## Density, formation energy and net spin moment per atom in a set of crystals that contain iron

This table covers density, formation energy and net spin moment per atom for 13 crystals that contain iron. The numbers come from calculations. They were run in VASP with RPBE. The mean atomic mass is not a calculated result. It follows from the formula.

```
crystal            density (g/cm³)  formation energy (eV/atom)  mean atomic mass (u)  net moment per atom (μB)
FeSi (P6_3/mmc)                4.3                      0.2443                 41.97                     0.817
SrFeCO2 (P4/mmm)               5.0                     −0.6863                 37.49                     0.351
FeSi (rock salt)               5.2                      0.2856                 41.97                     0.735
Ti2FeRuO6 (R3)                 5.4                     −1.9013                 34.86                     0.400
ScFe2BiO6 (R3)                 6.2                     −1.6412                 46.16                     0.000
AlFe2BiO6 (R3)                 6.3                     −1.4563                 44.36                     0.000
MnFeB2 (Pmc2_1)                6.6                     −0.4264                 33.10                     0.826
InFe2BiO6 (R3)                 7.0                     −1.1527                 53.15                     0.000
LaFe2BiO6 (R3)                 7.1                     −1.6855                 55.56                     0.000
FeRuBi2O6 (R3)                 8.4                     −0.9280                 67.09                     0.398
FeNi2Rh (P3m1)                 9.2                      0.0306                 69.04                     1.200
Fe2Co3Pd3 (P-4m2)              9.5                     −0.0194                 75.97                     1.512
Fe2Co3Pt3 (P-4m2)             13.5                     −0.1563                109.22                     1.538
```

Compare the net spin moment per atom with the formation energy. Crystals with a larger net spin moment per atom mostly have a higher formation energy too. This is a tendency, not a rule. An exception is Ti2FeRuO6 compared with InFe2BiO6. Its net spin moment per atom is larger: 0.400 μB versus 0.000 μB. Its formation energy is lower: −1.9013 eV/atom versus −1.1527 eV/atom.

A further exception follows. For Fe2Co3Pt3, the net spin moment per atom is 1.538 μB. For FeSi (rock salt), it is 0.735 μB. So Fe2Co3Pt3 has the larger net spin moment per atom. But the formation energy of Fe2Co3Pt3 is lower, at −0.1563 eV/atom against 0.2856 eV/atom for FeSi (rock salt). 7 of the crystals contain oxygen. Their mean net spin moment per atom is 0.164 μB. For the others it is 1.105 μB. With RPBE, calculated volumes are usually slightly above measured ones. The densities are therefore slightly too low. A calculated result says nothing about synthesis. Some of these crystals have only been predicted.